## Films that contain zinc, calculated band gap and ionisation energy

For 6 films that contain zinc, band gap and ionisation energy were calculated with rev-vdW-DF2 using VASP 6.6.1. The results are listed below. Geometries come from an earlier relaxation with PBEsol.

| crystal | crystal structure | film | band gap (eV) | ionisation energy (eV) |
|---|---|---|---|---|
| ZnO(100) | – | 11 Å, Zn at the surface | 1.0 | 5.9 |
| Zn3CdO4(100) | – | 11 Å, Cd at the surface | 0.7 | 5.8 |
| ZnSe(110) | zinc blende | 6.0 Å | 1.9 | 5.8 |
| ZnSnP2(110) | I-42d | 4.0 Å | 1.1 | 5.5 |
| ZnTe(10-10) | wurtzite | 14.8 Å | 1.5 | 5.3 |
| MgZnO2(10-10) | R-3m | 5.2 Å | 0.6 | 4.2 |

Of all entries, ZnO(100) shows the highest ionisation energy and MgZnO2(10-10) the lowest: 5.9 eV against 4.2 eV. In this table, ionisation energy and band gap show no clear relation.